This table gives calculated change in volume per atom and distance to the site's neighbours for 20 point defects in crystals that contain ruthenium. The method is CHGNet 0.3.0, and the calculations were done in the chgnet package.

```
crystal	crystal structure	defect	change in volume (%)	mean distance to neighbours (Å)
LiCrRu2	Heusler	Ni-doped, cell of 32 atoms	-0.58	2.52
RuO2	rutile	12.5% F	2.17	2.13
Ba2Sr2RuMoO8	Amm2	Ca-doped, cell of 42 atoms	-0.32	2.74
IrRu	WC type	5.56% Fe	-0.46	2.68
CaRuO3	Pnma	S-doped, cell of 40 atoms	2.22	2.22
TaRuWMo	F-43m	Pt-doped, cell of 32 atoms	0.32	2.79
AlRu	CsCl type	6.25% Sb	1.60	2.64
Mn2PtRuP2	Pmn2_1	25% Co	-0.97	2.19
TaMnAlRu	F-43m	25% Cu	0.44	2.66
Al6NiRu	P-6m2	Ag-doped, cell of 32 atoms	1.38	2.74
NiRuMo6	Pm-3	Pt-doped, cell of 32 atoms	0.87	2.82
Ru2SbP	Pmn2_1	12.5% Se	0.33	2.67
RuSe2	Pnnm	6.25% I	2.06	2.75
TaNbRu2	P4/mmm	12.5% W, −0.8% biaxial strain in the (001) plane	-0.19	2.74
SrRuP2O8	C2/m	As-doped, cell of 36 atoms	0.94	1.73
CoIrRu2	P3m1	16.7% Au	2.79	2.85
Al2Ru	Fddd	25% Mn	-0.51	2.65
RuS2	Pnnm	Co-doped, cell of 24 atoms	-1.17	2.29
NbRuB	P-62m	11.1% S	1.51	2.59
RuWO4	Cmmm	6.25% N, −2% biaxial strain in the (010) plane	-0.27	1.89
```

Among these crystals, CoIrRu2 with 16.7% Au has the largest distance to the site's neighbours (2.85 Å) and As-doped SrRuP2O8 the smallest distance to the site's neighbours (1.73 Å). Sorted by change in volume per atom, the crystals show no orderly pattern in their distances to the site's neighbours. The mean distance to the site's neighbours is 2.14 Å for the 5 crystals that contain oxygen and 2.64 Å for all others.